None of the numbers in this table were measured. They are the bulk modulus, maximum zone-centre phonon frequency without LO shift, Debye temperature and Poisson's ratio of 6 crystals of space group Immm that contain ruthenium, computed with PET-OMat-S in UPET.

```
crystal,bulk modulus (GPa),"max. phonon at Γ, no LO shift (cm⁻¹)",elastic Debye temperature (K),Poisson's ratio
Ru2MoSi6,176.4,421.5,451,0.3339
AlRu3,242.7,390.1,471,0.2956
Ni4RuSi10,155.9,388.1,419,0.3697
Co2RuSi6,170.5,358.2,387,0.3929
MnNi5PtRu,185.2,257.5,401,0.3023
NiRu2,251.0,239.8,479,0.2814
```

The bulk modulus ranges from 155.9 GPa for Ni4RuSi10 up to 251.0 GPa for NiRu2. There is a general tendency in the table for a higher Poisson's ratio to go along with a lower bulk modulus.

The tendency does not hold everywhere. Compared with Ni4RuSi10, Co2RuSi6 has a higher Poisson's ratio (0.3929 against 0.3697) but a higher bulk modulus (170.5 GPa against 155.9 GPa). Of the crystals in the table, 3 contain silicon. Their mean bulk modulus is 167.6 GPa, against 226.3 GPa for the others.